The following table holds calculated lattice parameter a, shear modulus, bulk modulus and Poisson's ratio for 8 crystals of space group P1 that contain nitrogen. We run all calculations with MACE-MPA-0+D3(BJ) in MACE.

```
crystal      a (Å)  shear modulus (GPa)  bulk modulus (GPa)  Poisson's ratio
YAl2Ga2InN6   5.25                 72.2               157.0            0.301
AlGa2In3N6    5.43                 68.4               138.4            0.288
ZrTiSi2N4O2   5.30                 44.1                93.7            0.297
SiGe3N4O2     5.07                 61.1                89.9            0.223
HfSiGe2N4O2   5.17                 41.7                64.7            0.234
SiGe2PbN4O2   5.19                 35.7                62.9            0.261
TiSi2GeN4O2   5.03                 47.2                55.8            0.170
Ti2SiGeN4O2   5.16                 32.6                53.0            0.245
```

Most crystals that have a higher Poisson's ratio also show a larger lattice parameter a. Compare YAl2Ga2InN6 with AlGa2In3N6: YAl2Ga2InN6 has the higher Poisson's ratio, 0.301 against 0.288, while its lattice parameter a of 5.25 Å is smaller than the 5.43 Å of AlGa2In3N6. For lattice parameter a, the values run between 5.03 Å for TiSi2GeN4O2 and 5.43 Å for AlGa2In3N6. The 5 crystals that contain germanium have a mean lattice parameter a of 5.12 Å, the others one of 5.33 Å.